**Films that contain nitrogen: calculated mean nearest-neighbour distance and minimum direct gap**

The following table summarizes calculated mean nearest-neighbour distance and minimum direct gap for 8 films that contain nitrogen. The calculations employed PBE as implemented in SIESTA 5.4.2.

| crystal | crystal structure | film | mean nearest-neighbour distance (Å) | minimum direct gap (eV) |
|---|---|---|---|---|
| ScN(001) | rock salt | 6.8 Å | 2.205 | 0.2 |
| Ga2AsN(11-20) | P3m1 | 5.4 Å | 2.076 | 1.0 |
| Y2ScBiN4(11-20) | – | 8 Å, Bi at the surface | 2.206 | 1.4 |
| InN(11-20) | wurtzite | 3.6 Å | 2.099 | 1.5 |
| GaN(10-10) | wurtzite | 8.3 Å | 1.903 | 1.6 |
| Y2ScAlN4(11-20) | – | 8 Å, Al at the surface | 2.020 | 1.6 |
| Si3N4(0001) | P6_3/m | 5.8 Å | 1.683 | 2.1 |
| La2Si3N4O3(100) | P-42_1m | 3.9 Å | 1.819 | 2.8 |

Among the crystals considered, Y2ScBiN4(11-20) has the largest mean nearest-neighbour distance (2.206 Å), while Si3N4(0001) has the smallest (1.683 Å). With some exceptions, the crystals with a larger mean nearest-neighbour distance show a smaller minimum direct gap.

This tendency is not without exceptions. Although Y2ScBiN4(11-20) has the larger mean nearest-neighbour distance (2.206 Å against 2.205 Å for ScN(001)), its minimum direct gap of 1.4 eV is larger than that of ScN(001), 0.2 eV. ScN(001) and Y2ScBiN4(11-20) are almost identical in mean nearest-neighbour distance, with 2.205 Å and 2.206 Å, but differ markedly in minimum direct gap: 0.2 eV against 1.4 eV.